For each of 11 crystals of space group P6_3/mmc, the table shows the phonon-limited resistivity at 300 K, mean nearest-neighbour distance, electron–phonon coupling constant and electron mean free path at 300 K. These figures were computed with PBEsol, using the unnamed plane-wave code.

```
crystal	resistivity from phonons at 300 K (μΩ cm)	mean nearest-neighbour distance (Å)	electron–phonon coupling λ	electron mean free path at 300 K (nm)
Ag3Pt	2.74	2.81	0.109	41.19
Cu3Pd	3.07	2.55	0.120	29.79
Cu3Au	3.57	2.57	0.178	26.18
AlCu3	4.28	2.56	0.257	19.64
Ti3GaC2	17.45	2.21	0.220	10.54
Nb2AlC	16.22	2.34	0.358	8.92
Ti2GeC	16.07	2.26	0.321	8.76
Ta2GaC	17.98	2.32	0.394	7.81
Ru3Mo	18.98	2.66	0.652	4.22
ZrNi2Sb	53.91	2.58	0.441	4.12
Pt	16.89	2.75	0.674	3.41
```

Knowing the mean nearest-neighbour distance of a crystal here says little about its electron–phonon coupling constant. The mean nearest-neighbour distance ranges from 2.21 Å for Ti3GaC2 to 2.81 Å for Ag3Pt. Cu3Au and ZrNi2Sb have nearly the same mean nearest-neighbour distance, 2.57 Å and 2.58 Å, but clearly different electron–phonon coupling constants: 0.178 and 0.441.